Band gaps computed for crystals of space group P1

The table below lists the band gaps of 12 crystals of space group P1, calculated with PBEsol in GPAW. The geometries used here come from an earlier relaxation with PBE. The mean atomic mass column is derived from the formula of each crystal, not calculated.

```
crystal       mean atomic mass (u)  band gap (eV)
HgCdTe2                     142.05          0.301
W2MoSi5Ge                    75.19          0.000
Al7Sb3As3P                   57.85          1.231
CoCuAs2P2                    55.71          0.000
Co2Ni2Si3Ge                  49.02          0.000
Y2TaNbO8                     48.30          2.834
LuYNb2O8                     48.14          2.787
Al3GaIn2P2N4                 41.52          1.331
Li3NbTe4O12                  40.81          2.950
HfSi2GeN4O2                  39.53          3.624
Li3VTe4O12                   38.71          1.924
Al5InWO12                    32.92          2.864
```

In general, the larger the band gap, the lower the mean atomic mass, although the trend is not strict. The trend does not hold for every pair. HgCdTe2 has the larger band gap (0.301 eV against 0.000 eV), yet its mean atomic mass is higher than that of CoCuAs2P2 (142.05 u against 55.71 u). Of the crystals in the table, 6 contain oxygen. Their mean band gap is 2.830 eV, against 0.477 eV for the others.